### Calculated density of states near the Fermi level and degree of spin polarisation near the Fermi level of crystals of space group Imm2

I run revTPSS calculations in VASP for 7 crystals of space group Imm2, and the table shows the resulting density of states near the Fermi level and degree of spin polarisation near the Fermi level. For the structures, I rely on relaxations done with PBEsol before the present calculations. Unlike the other columns, the mean atomic mass follows directly from the formula.

| crystal | DOS within 0.2 eV of the Fermi level (states/eV per atom) | mean atomic mass (u) | degree of spin polarisation (%) |
|---|---|---|---|
| BaSrRu2O6 | 0.32 | 52.31 | 51.58 |
| SrRu2PbO6 | 0.40 | 59.30 | 37.89 |
| Hf2Ti2VN5 | 0.46 | 57.37 | 13.12 |
| K2OsBr2Cl4 | 0.54 | 63.34 | 99.90 |
| CoAg3 | 0.62 | 95.64 | 57.48 |
| CoNiCu2 | 0.62 | 61.18 | 46.69 |
| CoRu3 | 0.99 | 90.54 | 1.76 |

Of all the crystals here, K2OsBr2Cl4 comes out with the highest degree of spin polarisation near the Fermi level (99.90 %), while CoRu3 has the lowest (1.76 %). I see no clear relation between the degree of spin polarisation near the Fermi level and the density of states near the Fermi level in this table.